## Computed volume per atom, band gap and formation energy of selected crystals that contain boron

The table below lists the volume per atom, band gap and formation energy of 8 crystals that contain boron, all calculated with PBEsol in GPAW.

| crystal | structure | volume per atom (Å³) | band gap (eV) | formation energy (eV/atom) |
|---|---|---|---|---|
| Al2B2PN3 | Pm | 9.60 | 0.00 | -0.57 |
| AlBAsN | R3m | 12.41 | 0.15 | -0.59 |
| FeNiB2 | Pmc2_1 | 7.72 | 0.00 | -0.40 |
| Mg2ReB6 | P6/mmm | 9.06 | 0.00 | -0.09 |
| GaAg2BS4 | I-4 | 18.39 | 1.47 | -0.41 |
| InBSbP | P3m1 | 21.35 | 0.18 | 0.14 |
| B4Sb3As | I-42m | 16.61 | 0.73 | 0.28 |
| TiVB2 | Amm2 | 9.62 | 0.00 | -0.88 |

Crystals whose band gap is larger mostly turn out to have a larger volume per atom as well. One exception concerns GaAg2BS4 and InBSbP. The band gap is larger for GaAg2BS4 (1.47 eV) than for InBSbP (0.18 eV), while the volume per atom of GaAg2BS4, at 18.39 Å³, is smaller than that of InBSbP, at 21.35 Å³.